Using VASP 6.6.1, the band gaps were calculated at the TASK level for 9 crystals that contain lithium, and the values are summarised in the following table. The structures were not relaxed in this step but had already been optimised with r2SCAN. It should be borne in mind that the mean atomic mass is determined by the formula and not by the calculations.

```
crystal            structure  band gap (eV)  mean atomic mass (u)
LiInTe2                 P3m1            1.2                 94.24
LiAlO2              P4_12_12            7.4                 16.48
NaLi2Lu3Rh3Sb3          Imm2            0.8                102.98
Li2O            antifluorite            7.1                  9.96
Li4SiGeS6                 P1            3.6                 26.74
LiGaTe2                 P3m1            0.5                 82.97
LiTaO2              P6_3/mmc            2.3                 54.97
LiTaO3                   R3c            4.9                 47.18
LiLuRhSb               F-43m            0.9                101.64
```

A higher mean atomic mass is, on the whole, accompanied by a smaller band gap. The comparison of LiLuRhSb with LiGaTe2 runs counter to this trend. Although LiLuRhSb has the higher mean atomic mass of the two (101.64 u against 82.97 u), its band gap is larger (0.9 eV against 0.5 eV).

Not all of the crystals listed need be obtainable in practice. Calculations such as these do not address that question, and some of the structures exist only on paper.